The table below lists the minimum direct gaps of 13 crystals that contain oxygen, which I calculated with r2SCAN in the unnamed plane-wave code. For the structures I relied on a prior relaxation with PBEsol, a separate method from the one behind these numbers. The mean atomic mass in the table is not a result of the calculations. It follows directly from the formula.

```
crystal,minimum direct gap (eV),mean atomic mass (u)
Mg3ZnO4 (R-3m),4.119,25
Li4Cd2SiGeO8 (Pm),3.513,30
HfSiGe2O8 (Cmm2),2.999,40
GaCuO2 (Pna2_1),0.314,41
Sn3CO8 (R3m),0.946,41
MgIn2SnO6 (P-6m2),0.519,47
HfGeO4 (I4_1/a),5.066,53
BiVO4 (P4/nbm),1.606,54
MoPbO5 (Amm2),0.965,55
ZrTi2Pb3O9 (Pmm2),2.631,64
ZrTi2Pb3O9 (P4mm),2.407,64
LuTa4AgO12 (P-1),2.838,67
ZrSn2Pb3O9 (P4mm),3.213,73
```

The minimum direct gap ranges from 0.314 eV for GaCuO2 up to 5.066 eV for HfGeO4. Knowing the mean atomic mass of a crystal in this table tells us little about its minimum direct gap. Of the crystals in the table, 3 contain germanium. Their mean minimum direct gap is 3.859 eV, against 1.956 eV for the remaining ones.